Here are 8 crystals of space group R-3m that contain bromine with their volume per atom and density. The values come from PBEsol calculations run in VASP 6.6.1. No calculation is behind the mean atomic mass. It is read off the formula.

| crystal | volume per atom (Å³) | mean atomic mass (u) | density (g/cm³) |
|---|---|---|---|
| Ca2BBrN2 | 18.1 | 33 | 3.0 |
| K2LiBr3 | 30.5 | 54 | 2.9 |
| KBr | 33.1 | 60 | 3.0 |
| Br | 27.0 | 80 | 4.9 |
| LiAuBr2 | 21.8 | 91 | 6.9 |
| Cs2BrF | 35.0 | 91 | 4.3 |
| CsPbBr3 | 40.5 | 116 | 4.8 |
| Cs2IBr | 51.0 | 118 | 3.8 |

Cs2IBr has the largest volume per atom in the table at 51.0 Å³, and Ca2BBrN2 the smallest at 18.1 Å³. Volume per atom and mean atomic mass tend to move together here. The crystals with a larger volume per atom mostly show a higher mean atomic mass. This does not hold for KBr and LiAuBr2, though: the volume per atom of KBr is larger (33.1 Å³ compared with 21.8 Å³), yet its mean atomic mass is lower than that of LiAuBr2 (60 u compared with 91 u). Averaged over the 3 crystals that contain caesium, the volume per atom is 42.2 Å³. For the rest it is 26.1 Å³.